**Calculated values for point defects in crystals that contain hafnium: change in volume per atom, maximum atomic spin moment and gap between filled and empty levels**

For 7 point defects in crystals that contain hafnium, the change in volume per atom, maximum atomic spin moment and gap between filled and empty levels were computed with the unnamed plane-wave code using r2SCAN+rVV10. The values are collected in the table below.

```
crystal    crystal structure                      defect  change in volume (%)  max. spin moment of an atom (μB)  gap between filled and empty levels (eV)
HfSiO4              I4_1/amd   V-doped, cell of 48 atoms                  1.28                              0.77                                       0.4
HfO2                P4_2/nmc                    12.5% Fe                 −1.16                              3.33                                       0.6
Zr2HfTiO8               C222                       25% V                 −2.83                              0.75                                       1.0
HfS3                  P2_1/m  Si-doped, cell of 32 atoms                  0.53                              0.62                                       0.4
HfSe2              CdI2 type  Re-doped, cell of 54 atoms                 −0.72                              2.04                                       0.6
Hf3N4                  I-43d  Cr-doped, cell of 28 atoms                 −0.72                              2.03                                       0.1
HfS2               CdI2 type  Mn-doped, cell of 27 atoms                 −1.48                              3.17                                       0.7
```

Broadly speaking, gap between filled and empty levels and change in volume per atom move in opposite directions: the crystals whose gap between filled and empty levels is larger mostly show a smaller change in volume per atom. Counter to this trend, the gap between filled and empty levels of V-doped HfSiO4 (0.4 eV) is larger than that of Cr-doped Hf3N4 (0.1 eV), and yet the change in volume per atom of V-doped HfSiO4 (1.28 %) is larger than that of Cr-doped Hf3N4 (−0.72 %). The largest gap between filled and empty levels in the table, 1.0 eV, belongs to Zr2HfTiO8 with 25% V, whereas Cr-doped Hf3N4 has the smallest, 0.1 eV.